Minimum direct gap, electron affinity and ionisation energy for a set of films with (110) faces

Calculated values of the minimum direct gap, electron affinity and ionisation energy follow for 8 films with (110) faces. The method is PBEsol, and the program is GPAW 26.7.0 with local orbitals. The crystal structures had been relaxed with r2SCAN beforehand.

<table>
<tr><th>crystal</th><th>crystal structure</th><th>film</th><th>minimum direct gap (eV)</th><th>electron affinity (eV)</th><th>ionisation energy (eV)</th></tr>
<tr><td>SnPbTe2(110)</td><td>P4/mmm</td><td>9.5 Å</td><td>0.40</td><td>3.771</td><td>4.17</td></tr>
<tr><td>CdGeP2(110)</td><td>I-42d</td><td>4.0 Å</td><td>1.21</td><td>4.372</td><td>5.56</td></tr>
<tr><td>SiGe(110)</td><td>zinc blende</td><td>7.8 Å, H-capped</td><td>1.24</td><td>3.196</td><td>4.44</td></tr>
<tr><td>BAs(110)</td><td>zinc blende</td><td>8.4 Å</td><td>1.25</td><td>4.659</td><td>5.12</td></tr>
<tr><td>MgGeP2(110)</td><td>I-42d</td><td>4.1 Å</td><td>1.45</td><td>4.305</td><td>5.69</td></tr>
<tr><td>SiO2(110)</td><td>C222_1</td><td>13.1 Å</td><td>2.17</td><td>4.334</td><td>6.50</td></tr>
<tr><td>Ba2YNbO6(110)</td><td>Fm-3m</td><td>6.0 Å</td><td>2.34</td><td>2.735</td><td>5.05</td></tr>
<tr><td>Ta2O5(110)</td><td>C2/c</td><td>9.1 Å</td><td>2.92</td><td>3.821</td><td>6.71</td></tr>
</table>

Highest value of minimum direct gap: Ta2O5(110), 2.92 eV. Lowest value: SnPbTe2(110), 0.40 eV. The ionisation energy and the minimum direct gap tend to rise together. An exception: CdGeP2(110), with a higher ionisation energy than Ba2YNbO6(110) (5.56 eV against 5.05 eV), has a minimum direct gap of 1.21 eV, which is smaller than the 2.34 eV of Ba2YNbO6(110).